### Films with (100) faces: computed ionisation energy and band gap

Below you will find ionisation energy and band gap of 13 films with (100) faces. The numbers come from r2SCAN calculations run in VASP 6.6.1. We did not relax the structures in this step. That had already been done with PBE.

```
crystal         crystal structure    film  ionisation energy (eV)  band gap (eV)
CaMnO3(100)                  Pnma   8.0 Å                     6.1          0.443
AlIn2AsP2(100)               Imm2   8.3 Å                     5.6          1.780
Pd2TeSe3(100)                P2_1   6.1 Å                     5.3          0.875
NbVO5(100)                 Pmn2_1   3.7 Å                     7.4          2.667
ZrO2(100)                P4_2/mnm   7.4 Å                     7.8          3.974
MgSiN2(100)                Pna2_1  13.3 Å                     5.0          2.635
Ga2In3P5(100)               I-4m2   4.1 Å                     5.5          1.661
Ga2O3(100)                   C2/m  18.2 Å                     7.4          2.604
YCrO3(100)                   Pnma  11.2 Å                     4.7          1.344
Cs2SnCl6(100)               Fm-3m   7.6 Å                     7.5          3.319
CdSnO3(100)                  C2/m   5.8 Å                     7.3          1.395
SiO2(100)                  rutile  10.6 Å                     9.1          5.348
SrCaGe(100)                  Pnma   8.2 Å                     2.2          0.215
```

Sorting by band gap mostly sorts by ionisation energy as well: crystals with a larger band gap generally show a higher ionisation energy. MgSiN2(100) and CaMnO3(100) are a case where it does not hold. MgSiN2(100) has 2.635 eV for band gap and CaMnO3(100) has 0.443 eV, yet the ionisation energy of MgSiN2(100) is lower, at 5.0 eV against 6.1 eV.

The same kind of exception shows up for AlIn2AsP2(100) and CdSnO3(100). Although AlIn2AsP2(100) has the larger band gap of the two (1.780 eV vs. 1.395 eV), its ionisation energy of 5.6 eV is lower than the 7.3 eV of CdSnO3(100). The largest band gap in the table belongs to SiO2(100), at 5.348 eV, and the smallest to SrCaGe(100), at 0.215 eV.